### Table of maximum atomic spin moment, mean nearest-neighbour distance and band gap for crystals that contain chlorine

The table below lists the maximum atomic spin moment, mean nearest-neighbour distance and band gap of 7 crystals that contain chlorine, as I calculated them with r2SCAN+rVV10 in VASP.

<table>
<tr><th>crystal</th><th>max. spin moment of an atom (μB)</th><th>mean nearest-neighbour distance (Å)</th><th>band gap (eV)</th></tr>
<tr><td>FeCl3 (R-3)</td><td>4.0</td><td>2.3787</td><td>1.2</td></tr>
<tr><td>ReTe2Cl12 (P-1)</td><td>2.4</td><td>2.3446</td><td>1.4</td></tr>
<tr><td>CoCl2 (fluorite)</td><td>2.6</td><td>2.6311</td><td>1.6</td></tr>
<tr><td>FeCl2 (R-3m)</td><td>3.6</td><td>2.4501</td><td>0.0</td></tr>
<tr><td>FeCl2 (C2/m)</td><td>3.6</td><td>2.4536</td><td>0.5</td></tr>
<tr><td>NiCl2 (R-3m)</td><td>1.6</td><td>2.3868</td><td>2.1</td></tr>
<tr><td>FeCl2 (CdI2 type)</td><td>3.6</td><td>2.4496</td><td>0.0</td></tr>
</table>

Where the maximum atomic spin moment is larger, the band gap tends to be smaller. One deviation concerns FeCl3 and FeCl2 (R-3m): with 4.0 μB against 3.6 μB, FeCl3 has the larger maximum atomic spin moment, yet its band gap, 1.2 eV, is larger than the 0.0 eV of FeCl2 (R-3m). Separating out the 4 crystals that contain iron gives a mean band gap of 0.4 eV for them and 1.7 eV for the rest.